Using the chgnet package at the CHGNet 0.3.0+D3(BJ) level, we obtained the mean nearest-neighbour distance and surface energy of 10 films with (11-20) faces, as listed below.

```
crystal	crystal structure	film	mean nearest-neighbour distance (Å)	surface energy (J/m²)
K2BrCl(11-20)	R-3m	6.9 Å	3.131	0.34
MgZnTe2(11-20)	R3m	8.8 Å	2.634	0.33
InP(11-20)	wurtzite	6.2 Å	2.498	0.41
Ga3AlAs4(11-20)	P3m1	8.1 Å	2.430	0.51
LiAgCl2(11-20)	R3m	6.0 Å	2.357	0.26
CdZnS2(11-20)	P3m1	8.0 Å	2.349	0.44
Al2GaAsP2(11-20)	P3m1	7.9 Å	2.345	0.70
Zn2SeS(11-20)	R3m	4.0 Å	2.304	0.49
MgZnO2(11-20)	R-3m	4.6 Å	2.034	2.02
LiCoO2(11-20)	R-3m	4.3 Å	1.869	1.25
```

At 2.02 J/m², the surface energy of MgZnO2(11-20) is the highest in the table. That of LiAgCl2(11-20), 0.26 J/m², is the lowest. A larger mean nearest-neighbour distance mostly goes together with a lower surface energy. For K2BrCl(11-20) and LiAgCl2(11-20), the trend does not hold: the mean nearest-neighbour distance is 3.131 Å for K2BrCl(11-20) and 2.357 Å for LiAgCl2(11-20), whereas the surface energy is 0.34 J/m² and 0.26 J/m², respectively, so the surface energy of K2BrCl(11-20) is higher.